# Ionisation energy, band gap and electron affinity for a set of films that contain gallium: calculated values

Listed below are 21 films that contain gallium together with their ionisation energy, band gap and electron affinity. Each value is the result of a PBE calculation performed in SIESTA 5.4.2. Prior to these calculations, all structures were relaxed with PBEsol.

| crystal | crystal structure | film | ionisation energy (eV) | band gap (eV) | electron affinity (eV) |
|---|---|---|---|---|---|
| Ga4InAs2P3(11-20) | R3m | 6.0 Å | 5.126 | 0.39 | 4.740 |
| Sc3Ga2N5(110) | I4/mmm | 4.4 Å | 3.628 | 0.56 | 3.071 |
| GaInN2(010) | Pmc2_1 | 11.7 Å | 4.912 | 0.62 | 4.290 |
| AlGa4Sb5(11-20) | R3m | 8.7 Å | 4.455 | 0.68 | 3.774 |
| Al4GaSb4P(11-20) | R3m | 8.5 Å | 4.747 | 0.77 | 3.980 |
| GaInAs2(11-20) | P3m1 | 6.2 Å | 5.115 | 0.88 | 4.239 |
| GaSb(11-20) | wurtzite | 10.8 Å | 4.550 | 0.95 | 3.602 |
| GaIn4Sb2P3(11-20) | R3m | 8.5 Å | 4.726 | 1.01 | 3.717 |
| GaInSbP(11-20) | P3m1 | 8.4 Å | 4.708 | 1.01 | 3.695 |
| GaInSb2(11-20) | P3m1 | 8.9 Å | 4.626 | 1.03 | 3.593 |
| Ga3As2P(11-20) | P3m1 | 7.9 Å | 4.965 | 1.10 | 3.866 |
| GaInS2(100) | Pmn2_1 | 3.8 Å | 5.450 | 1.18 | 4.268 |
| GaIn2P3(100) | I-4m2 | 8.1 Å | 5.111 | 1.21 | 3.899 |
| Al2Ga2GeO8(001) | C2/m | 15.2 Å | 6.652 | 1.42 | 5.227 |
| GaAlAs2(010) | Pmc2_1 | 6.9 Å | 5.116 | 1.48 | 3.636 |
| GaInS3(11-20) | R3c | 12.7 Å | 6.491 | 1.49 | 5.005 |
| GaN(110) | zinc blende | 11.1 Å | 5.628 | 1.65 | 3.981 |
| GaInO3(100) | C2/m | 19.1 Å | 6.557 | 1.73 | 4.830 |
| Al2GaIn2P5(11-20) | R3m | 4.0 Å | 5.592 | 2.03 | 3.558 |
| Ga2S3(010) | Cc | 6.4 Å | 5.837 | 2.07 | 3.768 |
| AlGaO3(0001) | R-3 | 13.3 Å | 6.622 | 3.82 | 2.799 |

In general, the ionisation energy is higher where the band gap is larger, with some exceptions. The tendency does not hold for GaInSb2(11-20) and Ga4InAs2P3(11-20): with 1.03 eV the band gap of GaInSb2(11-20) is larger than the 0.39 eV of Ga4InAs2P3(11-20), while the ionisation energy of GaInSb2(11-20), 4.626 eV, is lower than that of Ga4InAs2P3(11-20), 5.126 eV. The tendency likewise fails for Al2GaIn2P5(11-20) relative to Al2Ga2GeO8(001). With values of 2.03 eV and 1.42 eV, the band gap of Al2GaIn2P5(11-20) is larger, whereas its ionisation energy (5.592 eV) is lower than that of Al2Ga2GeO8(001) (6.652 eV). GaAlAs2(010) and GaInS3(11-20) have nearly the same band gap (1.48 eV and 1.49 eV), yet their ionisation energies differ clearly, at 5.116 eV and 6.491 eV.